Volume per atom, density and band gap of crystals that contain scandium

We calculated the volume per atom, density and band gap of 8 crystals that contain scandium with PBEsol, using VASP, and collected the results in the table. The formula alone determines the mean atomic mass, so that column is not a result of the calculations.

```json
[
  {"crystal": "Sc4Te3Se (C2/m)", "mean atomic mass (u)": 80.20, "volume per atom (Å³)": 23.3, "density (g/cm³)": 5.72, "band gap (eV)": 0.0},
  {"crystal": "ScGaTe2H2 (Pmm2)", "mean atomic mass (u)": 61.98, "volume per atom (Å³)": 17.6, "density (g/cm³)": 5.85, "band gap (eV)": 0.0},
  {"crystal": "Sc2Al3Pd3 (P-4m2)", "mean atomic mass (u)": 61.26, "volume per atom (Å³)": 16.1, "density (g/cm³)": 6.30, "band gap (eV)": 0.0},
  {"crystal": "YSc2In2N5 (I4/mmm)", "mean atomic mass (u)": 47.85, "volume per atom (Å³)": 12.5, "density (g/cm³)": 6.38, "band gap (eV)": 0.4},
  {"crystal": "ScAl2InN4 (P4/mmm)", "mean atomic mass (u)": 33.72, "volume per atom (Å³)": 10.3, "density (g/cm³)": 5.41, "band gap (eV)": 0.3},
  {"crystal": "YSc2AlN4 (Pmm2)", "mean atomic mass (u)": 32.73, "volume per atom (Å³)": 11.4, "density (g/cm³)": 4.75, "band gap (eV)": 0.2},
  {"crystal": "ScZr2B6 (R-3m)", "mean atomic mass (u)": 32.47, "volume per atom (Å³)": 10.0, "density (g/cm³)": 5.39, "band gap (eV)": 0.0},
  {"crystal": "Sc4GaN5 (R3m)", "mean atomic mass (u)": 31.96, "volume per atom (Å³)": 13.7, "density (g/cm³)": 3.88, "band gap (eV)": 2.5}
]
```

As a rule, the larger the volume per atom, the higher the mean atomic mass, though not without exceptions. One pair that goes against it is Sc4GaN5 (volume per atom 13.7 Å³, mean atomic mass 31.96 u) and ScAl2InN4 (volume per atom 10.3 Å³, mean atomic mass 33.72 u). Sc4GaN5 has the larger volume per atom, yet its mean atomic mass is lower. The volume per atom ranges from 10.0 Å³ for ScZr2B6 up to 23.3 Å³ for Sc4Te3Se.